Calculations with the unnamed code at the r2SCAN+SOC level have now been completed for 14 tantalum-doped crystals, and the table gives their distance to the site's neighbours, density of states near the Fermi level and change in volume per atom.

<table>
<tr><th>crystal</th><th>crystal structure</th><th>defect</th><th>mean distance to neighbours (Å)</th><th>DOS within 0.4 eV of the Fermi level (states/eV per atom)</th><th>change in volume (%)</th></tr>
<tr><td>Sc</td><td>fcc</td><td>Ta-doped, cell of 27 atoms</td><td>3.16</td><td>1.6</td><td>-1.8</td></tr>
<tr><td>Zr6In2Co</td><td>P-62m</td><td>Ta-doped, cell of 27 atoms</td><td>3.18</td><td>1.0</td><td>-1.1</td></tr>
<tr><td>NbIr</td><td>P4/mmm</td><td>Ta-doped, cell of 32 atoms</td><td>2.83</td><td>0.8</td><td>0.0</td></tr>
<tr><td>AlRu</td><td>CsCl type</td><td>Ta-doped, cell of 32 atoms</td><td>2.75</td><td>0.6</td><td>1.6</td></tr>
<tr><td>TiCr2</td><td>cubic Laves</td><td>Ta-doped, cell of 24 atoms</td><td>2.87</td><td>0.6</td><td>0.4</td></tr>
<tr><td>Hf4Co7Ge6</td><td>Im-3m</td><td>Ta-doped, cell of 34 atoms</td><td>2.74</td><td>0.5</td><td>-0.6</td></tr>
<tr><td>HfNi2Si2</td><td>I4/mmm</td><td>Ta-doped, cell of 45 atoms</td><td>2.94</td><td>0.5</td><td>-0.6</td></tr>
<tr><td>BaSi2</td><td>CdI2 type</td><td>Ta-doped, cell of 27 atoms</td><td>2.77</td><td>0.4</td><td>-2.1</td></tr>
<tr><td>AuSn</td><td>NiAs type</td><td>Ta-doped, cell of 32 atoms</td><td>2.74</td><td>0.4</td><td>-0.9</td></tr>
<tr><td>VB2</td><td>P6/mmm</td><td>Ta-doped, cell of 24 atoms</td><td>2.34</td><td>0.4</td><td>2.6</td></tr>
<tr><td>Zr2NbC2N</td><td>P-3m1</td><td>Ta-doped, cell of 24 atoms</td><td>2.26</td><td>0.3</td><td>-0.2</td></tr>
<tr><td>Al5Mo</td><td>R-3c</td><td>Ta-doped, cell of 48 atoms</td><td>2.79</td><td>0.2</td><td>0.5</td></tr>
<tr><td>LuH2</td><td>fluorite</td><td>Ta-doped, cell of 24 atoms</td><td>1.98</td><td>0.2</td><td>-4.6</td></tr>
<tr><td>HfB2</td><td>P6/mmm</td><td>Ta-doped, cell of 24 atoms</td><td>2.49</td><td>0.1</td><td>-1.2</td></tr>
</table>

The largest change in volume per atom in the table belongs to Ta-doped VB2, at 2.6 %, and the smallest to Ta-doped LuH2, at -4.6 %. Here, density of states near the Fermi level seems unrelated to change in volume per atom.